Band gap, density and mean nearest-neighbour distance for a set of crystals that contain germanium

The table lists the band gap, density and mean nearest-neighbour distance of 8 crystals that contain germanium, calculated with HSE06 in VASP. The mean atomic mass follows from the formula alone and does not come from the calculations.

| crystal | structure | mean atomic mass (u) | band gap (eV) | density (g/cm³) | mean nearest-neighbour distance (Å) |
|---|---|---|---|---|---|
| GeO2 | I-42d | 34.88 | 5.86 | 3.5 | 1.737 |
| Mg2GeO4 | I-42d | 26.46 | 5.17 | 3.6 | 1.815 |
| CdGeN2 | I-42d | 53.26 | 2.11 | 6.8 | 1.961 |
| ZnCu2GeSe2S2 | C2 | 60.90 | 1.33 | 5.0 | 2.310 |
| TiPdGe | half-Heusler | 75.64 | 1.00 | 7.3 | 2.556 |
| Ca3GeO | Pm-3m | 41.77 | 0.51 | 3.3 | 2.557 |
| TaGe | zinc blende | 126.79 | 0.00 | 8.6 | 2.518 |
| Ru2SiGe | Heusler | 75.71 | 0.00 | 9.8 | 2.555 |

Separating the 3 crystals that contain oxygen from the rest gives mean band gap values of 3.85 eV and 0.89 eV, respectively. In most cases, the crystals with the higher mean atomic mass have the smaller band gap. A departure from this pattern appears for ZnCu2GeSe2S2 and Ca3GeO. The mean atomic mass is higher for ZnCu2GeSe2S2 (60.90 u) than for Ca3GeO (41.77 u), yet the band gap is larger for ZnCu2GeSe2S2 (1.33 eV) than for Ca3GeO (0.51 eV).